Using VASP 6.6.1, PBE calculations were carried out for 13 crystals that contain silicon. The table holds their calculated density and volume per atom. The mean atomic mass in the table was not a calculated result but followed from the formula. The densities here were likely slightly low, since PBE usually overestimates volumes a little.

```
crystal              mean atomic mass (u)  density (g/cm³)  volume per atom (Å³)
SiGe2 (Imma)                           58             4.25                  22.6
WSi (rock salt)                       106            11.08                  15.9
Si6C (R-3)                             26             2.53                  16.9
Zr5Si (R32)                            81             6.25                  21.4
SiGe4 (P6/mmm)                         64             5.63                  18.8
Si3N2 (Cmc2_1)                         22             2.66                  14.0
Si2Ge (P3m1)                           43             3.52                  20.3
Si2Br (cubic Laves)                    45             3.90                  19.3
SiC (P4_3)                             20             2.80                  11.9
Si4C3 (P-43m)                          21             2.98                  11.8
Si2C (Cm)                              23             2.91                  12.9
Nb2SiO3 (P-6m2)                        44             3.50                  20.7
Mo3Si4 (P6/mmm)                        57             6.25                  15.2
```

Across the table, the density ranged from 2.53 g/cm³ for Si6C to 11.08 g/cm³ for WSi. A higher density tended to go with a higher mean atomic mass. Si4C3 and Si6C went against this tendency. Si4C3 had the higher density (2.98 g/cm³ against 2.53 g/cm³), yet its mean atomic mass (21 u) was lower than that of Si6C (26 u). The volume per atom was 16.9 Å³ for Si6C and 11.8 Å³ for Si4C3. Because density equals the mean atomic mass divided by the volume per atom, this difference made Si6C the less dense crystal despite its heavier atoms.